## Crystals that contain iridium, calculated maximum atomic spin moments

The table holds maximum atomic spin moments for 12 crystals that contain iridium. The values come from LDA calculations run in SIESTA. All calculations use structures relaxed earlier with PBEsol. Unlike the other columns, the mean atomic mass needs no calculation beyond the formula.

| crystal | mean atomic mass (u) | max. spin moment of an atom (μB) |
|---|---|---|
| Fe3Ni5Pt3Ir (Pmmm) | 103.20 | 2.9 |
| InFe3Ir4 (Pmmm) | 131.40 | 3.1 |
| Mg4CoNiIr10B4 (P4/m) | 109.01 | 1.6 |
| AlCo2Ir (Immm) | 84.27 | 1.4 |
| MnIrGe2 (P6/mmm) | 98.10 | 1.7 |
| Co2Cu2PtIr (P3m1) | 105.38 | 1.7 |
| Mn2CoIrGe2 (P-6m2) | 84.38 | 2.7 |
| Co3Ir (P-6m2) | 92.25 | 1.6 |
| AlCo2Ir (P4/mmm) | 84.27 | 0.2 |
| Co6Ir (Cmcm) | 77.97 | 1.6 |
| NaSr3IrO6 (R-3c) | 52.19 | 0.7 |
| MnCrIr6Si8 (R3) | 92.81 | 1.6 |

Where the mean atomic mass is higher, the maximum atomic spin moment is mostly larger too. The tendency fails for Mg4CoNiIr10B4 and Mn2CoIrGe2. Although Mg4CoNiIr10B4 has the higher mean atomic mass (109.01 u against 84.38 u), its maximum atomic spin moment is smaller (1.6 μB against 2.7 μB). The largest maximum atomic spin moment in the table belongs to InFe3Ir4 (3.1 μB), the smallest to AlCo2Ir (P4/mmm) (0.2 μB).